Below are calculated values of the work function and density of states near the Fermi level for 8 films that contain zirconium, obtained with PBEsol in SIESTA. Before the calculations, the structures were relaxed with a different method, r2SCAN.

| crystal | crystal structure | film | work function (eV) | DOS within 0.2 eV of the Fermi level (states/eV per atom) |
|---|---|---|---|---|
| ZrPd7As2(100) | I4/mmm | 8.1 Å | 4.43 | 0.480 |
| ZrHfCo4Si4(010) | C2/m | 5.5 Å | 4.36 | 1.014 |
| ZrTiSi4(001) | C2/m | 7.2 Å | 4.10 | 0.416 |
| ZrAl3(100) | I4/mmm | 6.0 Å | 4.01 | 0.724 |
| Zr3HfN4(100) | Imm2 | 7.9 Å | 3.12 | 0.547 |
| ZrO(10-10) | P-62m | 16.7 Å | 2.91 | 0.384 |
| ZrHf3Ti2N6(100) | C2/m | 14.1 Å | 2.78 | 0.396 |
| ZrHf2CN2(110) | I4mm | 9.1 Å | 2.44 | 0.195 |

The highest density of states near the Fermi level in the table belongs to ZrHfCo4Si4(010), at 1.014 states/eV per atom, while ZrHf2CN2(110) has the lowest, at 0.195 states/eV per atom. The work function tends to follow the density of states near the Fermi level, being larger for most crystals whose density of states near the Fermi level is higher. ZrAl3(100) and ZrPd7As2(100) go against this tendency: with a density of states near the Fermi level of 0.724 states/eV per atom, ZrAl3(100) exceeds ZrPd7As2(100) (0.480 states/eV per atom) in this respect, yet its work function, 4.01 eV, is smaller than that of ZrPd7As2(100), 4.43 eV.